## Calculated volume per atom and density of states near the Fermi level of crystals that contain boron

Given: the volume per atom and density of states near the Fermi level of 15 crystals that contain boron, as calculated with PBEsol in VASP.

```
crystal            volume per atom (Å³)  DOS within 0.2 eV of the Fermi level (states/eV per atom)
TiB (Pnma)                         10.4                                                        0.5
GdNi2B2C (I4/mmm)                  10.7                                                        0.5
In3BP4 (Pmmm)                      18.9                                                        0.5
ZnPd6BBi (P-6)                     14.7                                                        0.4
VGe2B (R3m)                        13.6                                                        0.4
Sc2BC2 (I4/mmm)                    11.6                                                        0.4
B3SbN4 (P-43m)                      8.3                                                        0.4
Hf4BN3 (Pm-3m)                     11.8                                                        0.3
ReB2 (R-3m)                         8.9                                                        0.3
HfRuB (P-62m)                      12.7                                                        0.3
GaAg2BC2 (P-6m2)                   12.3                                                        0.2
TaB (Cmcm)                         11.1                                                        0.2
LiAg2BN2 (I4/mmm)                  13.6                                                        0.2
TaNbB2 (R-3m)                      12.0                                                        0.2
Al2B2AsN3 (Amm2)                   12.2                                                        0.1
```

No clear link between density of states near the Fermi level and volume per atom appears in these data.